Calculations with LDA in VASP gave change in volume per atom, density of states near the Fermi level and maximum atomic spin moment for 6 iron-doped crystals. The table collects the results.

```
crystal     crystal structure                      defect  change in volume (%)  DOS within 0.4 eV of the Fermi level (states/eV per atom)  max. spin moment of an atom (μB)
Ga2InSbAs2               P3m1  Fe-doped, cell of 24 atoms                -1.752                                                        0.3                               1.7
AlCu                     R-3m  Fe-doped, cell of 32 atoms                -0.876                                                        0.4                               0.9
HfAl2W3C2                P3m1  Fe-doped, cell of 32 atoms                -0.519                                                        0.5                               2.3
MnRu2Sb               Heusler  Fe-doped, cell of 32 atoms                -0.107                                                        0.7                               3.3
Co2Pd               CdI2 type  Fe-doped, cell of 27 atoms                 0.148                                                        1.1                               2.5
NiPt                     R-3m  Fe-doped, cell of 32 atoms                -1.025                                                        1.4                               2.6
```

At 1.4 states/eV per atom, Fe-doped NiPt has the highest density of states near the Fermi level in the table. At the other end stands Fe-doped Ga2InSbAs2, with 0.3 states/eV per atom. In most pairs of crystals, the one with the larger maximum atomic spin moment also has the higher density of states near the Fermi level. One exception is Fe-doped Ga2InSbAs2. Its maximum atomic spin moment of 1.7 μB exceeds the 0.9 μB of Fe-doped AlCu. Its density of states near the Fermi level, 0.3 states/eV per atom, is nevertheless lower than the 0.4 states/eV per atom of Fe-doped AlCu.